### Band gaps of crystals of three elements

Here are 9 crystals of three elements. The columns show band gaps. These are calculated values. The method is PBEsol, and the program is PySCF. The geometries were not relaxed in this step. They had been relaxed with LDA before. One column is not computed: the mean atomic mass. It is taken from the formula. Band gaps from PBEsol are usually smaller than measured ones.

| crystal | structure | mean atomic mass (u) | band gap (eV) |
|---|---|---|---|
| ErNiSb | half-Heusler | 115.90 | 0.00 |
| TaWMo | Fmm2 | 153.58 | 0.00 |
| Cd2TeSe | P3m1 | 107.85 | 0.20 |
| Zn5HgTe6 | P3m1 | 107.76 | 0.75 |
| K4CdP2 | R-3m | 47.25 | 1.02 |
| CsPbBr3 | I4/mcm | 115.96 | 1.33 |
| CdZnS2 | P-4m2 | 60.48 | 1.41 |
| SnSiO4 | Cmmm | 35.13 | 2.15 |
| SiGeO4 | Cmmm | 27.45 | 3.18 |

A higher mean atomic mass mostly goes with a smaller band gap. The link is not strict. CsPbBr3 and Cd2TeSe break this trend. CsPbBr3 has the higher mean atomic mass of the two, 115.96 u against 107.85 u. Yet its band gap is larger: 1.33 eV against 0.20 eV. A similar mean atomic mass does not mean a similar band gap. ErNiSb has 115.90 u and CsPbBr3 has 115.96 u. Yet their band gap values are 0.00 eV and 1.33 eV.